# Crystals that contain nitrogen and their calculated volume per atom and elastic constant C11

The following table summarizes the volume per atom and elastic constant C11 calculated for 6 crystals that contain nitrogen, where every calculation used PBE+D4 in CP2K.

| crystal | structure | volume per atom (Å³) | C11 (GPa) |
|---|---|---|---|
| GaInN2 | P3m1 | 13.694 | 240 |
| InN | zinc blende | 15.926 | 163 |
| ZnSiN2 | R3m | 10.556 | 323 |
| LaN | rock salt | 18.467 | 225 |
| Al3BN4 | P-43m | 9.197 | 349 |
| InBPN | P3m1 | 13.829 | 245 |

The volume per atom is largest for LaN (18.467 Å³) and smallest for Al3BN4 (9.197 Å³). A lower elastic constant C11 is mostly found in crystals whose volume per atom is larger. This trend does not hold for every pair, however. Of LaN and InN, LaN has the larger volume per atom (18.467 Å³ against 15.926 Å³), yet its elastic constant C11 (225 GPa) is higher than that of InN (163 GPa).